Using SevenNet 0.13.0 with SevenNet-l3i5, we calculated the maximum zone-centre phonon frequency without LO shift, volume per atom, formation energy and minimum optical phonon frequency of 13 crystals that contain strontium. The table summarises these values.

```
crystal,"max. phonon at Γ, no LO shift (cm⁻¹)",volume per atom (Å³),formation energy (eV/atom),min. optical phonon at Γ (cm⁻¹)
BaSr2Hf3O9 (P4/mmm),757.83,14.41,-3.372,19.62
SrHfO2F2 (R3m),671.03,13.56,-3.557,91.32
SrTi2SnO6 (P4mm),837.76,13.61,-2.683,-77.45
K2Sr8Si3S5 (Fmm2),396.19,29.78,-1.020,26.64
SrTaNO2 (P4mm),697.51,13.72,-2.361,94.42
Ba2SrTi3O9 (Amm2),747.75,13.14,-3.107,-44.56
SrZrAl2O6 (I-42m),719.98,10.41,-2.983,-198.80
SrCaHfPbO6 (F-43m),816.29,14.69,-2.431,-203.88
SrZrNi4Si4 (P4mm),405.03,14.85,-0.674,85.06
BaSrHfPbO6 (F-43m),751.02,15.27,-2.518,-141.31
SrRuO3 (P6_3/mmc),652.42,12.87,-1.752,-151.56
SrCdPb2S6 (I-42m),549.90,28.05,-0.438,-148.69
SrZrCo4Ge4 (C2/m),290.25,15.91,-0.458,84.57
```

- There is a general tendency for the maximum zone-centre phonon frequency without LO shift to be lower in crystals whose formation energy is higher.
- An exception appears with SrCaHfPbO6 and SrHfO2F2. The maximum zone-centre phonon frequency without LO shift of SrCaHfPbO6 is higher (816.29 cm⁻¹, against 671.03 cm⁻¹ for SrHfO2F2), even though SrCaHfPbO6 has the higher formation energy (-2.431 eV/atom, against -3.557 eV/atom).
- The mean formation energy is -2.752 eV/atom among the 9 crystals that contain oxygen and -0.647 eV/atom among the rest.

A negative frequency in the table above marks an imaginary phonon mode. Whenever such a mode appears, we conclude that the structure is not stable in the form that was computed.